**A comparison of volume per atom and formation energy in crystals that contain titanium**

This table reports calculated volume per atom and formation energy for 11 crystals that contain titanium. All values come from SevenNet-0 calculations performed in SevenNet.

| crystal | volume per atom (Å³) | formation energy (eV/atom) |
|---|---|---|
| LaMgTiO4 (I4mm) | 12.98 | -2.6269 |
| Ba3ZrTi2O9 (P-3m1) | 13.84 | -3.1745 |
| TiH2 (fluorite) | 7.21 | -0.5260 |
| SrTi2B2O7 (R32) | 16.17 | -2.6934 |
| Ti2NiSe2S2 (C2/m) | 17.16 | -1.0656 |
| HfTiSn2O6 (Fm-3m) | 13.22 | -2.3362 |
| Hf3TiO8 (Pmm2) | 11.10 | -3.3755 |
| Ca2Ti2SO5 (Amm2) | 14.43 | -2.9018 |
| Hf3TiO8 (Cmmm) | 10.52 | -3.3352 |
| TiZnBi2O6 (P4/mmm) | 12.35 | -1.6061 |
| TiCoSiGe (Pmn2_1) | 13.36 | -0.4385 |

For the crystals listed, formation energy and volume per atom appear to be unrelated, at least in any clear way. Of all entries, TiCoSiGe has the highest formation energy and Hf3TiO8 (Pmm2) the lowest formation energy, at -0.4385 eV/atom and -3.3755 eV/atom respectively. These calculations do not indicate whether each crystal can be produced. Some of the crystals considered exist only on paper.